For 13 crystals of three elements, the table gives the transverse speed of sound, bulk modulus and minimum optical phonon frequency, as calculated with SevenNet-l3i5 in SevenNet.

| crystal | structure | transverse speed of sound (km/s) | bulk modulus (GPa) | min. optical phonon at Γ (cm⁻¹) |
|---|---|---|---|---|
| Al4GeO8 | C2/m | 4.921 | 168.59 | 161.20 |
| AlFe3O6 | R3 | 4.303 | 123.37 | 169.19 |
| Hf2TiC3 | Immm | 4.159 | 240.03 | 131.43 |
| FeCo2Ni | P-6m2 | 3.427 | 430.82 | 116.60 |
| Hf3VO8 | C2/m | 3.248 | 211.63 | 66.45 |
| Si5Ge6Sn | P3m1 | 2.683 | 68.18 | 34.68 |
| ZrCuP | P-62m | 2.570 | 138.62 | 99.09 |
| Mn3FeAs4 | Pm | 2.536 | 110.20 | 107.10 |
| K3SbO3 | I-43m | 2.029 | 22.70 | 41.02 |
| Mn3Zn4Pt | Cmmm | 1.783 | 93.64 | 57.88 |
| HfTiMo2 | P2/m | 1.628 | 163.36 | 87.99 |
| Cr3NiPb4 | P-3m1 | 1.334 | 56.98 | 51.03 |
| Ba2CuSe3 | P-6 | 0.750 | 26.50 | 18.14 |

Range of the bulk modulus: from 22.70 GPa for K3SbO3 to 430.82 GPa for FeCo2Ni. In most cases, the crystal with the higher bulk modulus also has the higher minimum optical phonon frequency. This does not hold for Hf3VO8 and AlFe3O6. The bulk modulus of Hf3VO8, 211.63 GPa, exceeds the 123.37 GPa of AlFe3O6, but the minimum optical phonon frequency of Hf3VO8 is lower: 66.45 cm⁻¹ against 169.19 cm⁻¹. Of the crystals, 3 contain iron. Their mean bulk modulus is 221.46 GPa, against 119.02 GPa for the others.